In this exercise we look at 13 crystals that contain niobium. For each one, the formation energy and mean nearest-neighbour distance were calculated with PBE, using VASP 6.6.1.

```
crystal     structure  formation energy (eV/atom)  mean nearest-neighbour distance (Å)
Nb2CuPt        P4/mmm                       -0.14                                 2.71
HfTaNb2Si4       Pmmm                       -0.34                                 2.62
Ti2NbVSi4        Pmmm                       -0.42                                 2.56
Ti2NbMoSi8       C222                       -0.53                                 2.53
Nb3B2          P4/mbm                       -0.67                                 2.23
TaNbCN           Pma2                       -0.85                                 2.21
KSrNb2O6       P4/mmm                       -2.76                                 2.18
Ti4NbN5          Immm                       -1.59                                 2.13
Na2LiNbO4       P-6m2                       -1.87                                 2.05
TiNbCr2N2        P4mm                       -0.95                                 2.05
NbO2           rutile                       -2.55                                 2.03
ZrNb3O8          Pmm2                       -2.68                                 1.95
ScNbSi2O8       I-4m2                       -2.89                                 1.71
```

The mean nearest-neighbour distance ranges from 1.71 Å for ScNbSi2O8 up to 2.71 Å for Nb2CuPt. As a rule, formation energy and mean nearest-neighbour distance move together in this table. A higher formation energy tends to come with a larger mean nearest-neighbour distance, though not in every case. A departure from this is found for Na2LiNbO4 and KSrNb2O6. Although the formation energy of Na2LiNbO4 is higher (-1.87 eV/atom versus -2.76 eV/atom), its mean nearest-neighbour distance is smaller (2.05 Å versus 2.18 Å).

As always with such calculations, they do not show whether all of these crystals can be made, and some have only been studied on paper.